I calculated the volume per atom and maximum atomic spin moment of 16 crystals of space group Pc with PBE+U in VASP 6.6.1. The results are in the table.

```
crystal      volume per atom (Å³)  max. spin moment of an atom (μB)
MnAg2SnO4                    16.2                              4.55
K2CoSiO4                     15.4                              2.69
Na6Mn2O7                     14.5                              3.64
Na6TiCrO7                    15.3                              1.94
Na2CoSnO4                    15.2                              2.68
CaMnSi3O8                    14.2                              4.61
Mg3CrB2O8                     9.8                              2.23
RbK5Mn2O7                    19.5                              3.19
LiFe2OF5                     11.4                              4.32
CaLaCr2O6                    11.6                              2.86
NaMn4AgO8                    12.9                              3.90
Rb2K4V2O7                    20.2                              0.93
Tl2CoSiO4                    15.8                              2.70
NiAg2SiO4                    13.3                              1.80
Ca2FeNi3O8                   11.8                              4.27
Li3Fe2Si2O8                  11.9                              4.25
```

The volume per atom ranges from 9.8 Å³ for Mg3CrB2O8 to 20.2 Å³ for Rb2K4V2O7. For this set, the maximum atomic spin moment and the volume per atom appear unrelated. The 3 crystals that contain potassium have a mean volume per atom of 18.4 Å³. For the others the mean is 13.4 Å³.